This table holds the formation energy, elastic constant C12 and elastic constant C44 for 9 crystals that contain nickel. None of it is measured: the numbers were computed with PET-OMat-S, using UPET 0.3.1.

| crystal | structure | formation energy (eV/atom) | C12 (GPa) | C44 (GPa) |
|---|---|---|---|---|
| BeNi | CsCl type | -0.488 | 156.83 | 141.10 |
| AlNi2Cu | P3m1 | -0.342 | 128.05 | 35.02 |
| TiNiPtRu | P4mm | -0.312 | 213.85 | 89.89 |
| NiMoSi | half-Heusler | 0.028 | 147.22 | 20.06 |
| FeCo3Ni3Ru | P-4m2 | 0.052 | 139.69 | 129.79 |
| MnNiRhPb | F-43m | 0.055 | 141.96 | 49.19 |
| NiCu | CsCl type | 0.077 | 174.21 | 128.33 |
| InNi2Cu | P-6m2 | 0.093 | 99.34 | 34.12 |
| NiCuRuMo | F-43m | 0.158 | 244.49 | 95.01 |

The formation energy ranges from -0.488 eV/atom for BeNi up to 0.158 eV/atom for NiCuRuMo. Do not look for a trend between the formation energy and the elastic constant C44 here, because the table does not show one.